The band gaps given here for 9 crystals of space group R3m came from HSE06 calculations run in VASP 6.6.1. The crystal structures had been relaxed with r2SCAN before these calculations. Mean atomic masses were taken from the formulas, not from the calculations.

| crystal | mean atomic mass (u) | band gap (eV) |
|---|---|---|
| Al4InP4N | 36.07 | 0.5 |
| InAuSe2 | 117.43 | 0.0 |
| AlInSbAs | 84.62 | 0.7 |
| Al4InAs4N | 53.64 | 0.0 |
| TiMoCN | 42.46 | 0.0 |
| NaCNO | 16.25 | 6.0 |
| AlBN2 | 16.45 | 4.5 |
| B5As4P | 38.47 | 1.8 |
| Al4InSb4N | 72.38 | 0.0 |

The 5 crystals that contain indium had a mean band gap of 0.2 eV, the others one of 3.1 eV. A higher mean atomic mass tended to go with a smaller band gap in this table. Not every pair followed it. AlInSbAs had a higher mean atomic mass than TiMoCN (84.62 u against 42.46 u), but a band gap of 0.7 eV, which was larger than the 0.0 eV of TiMoCN.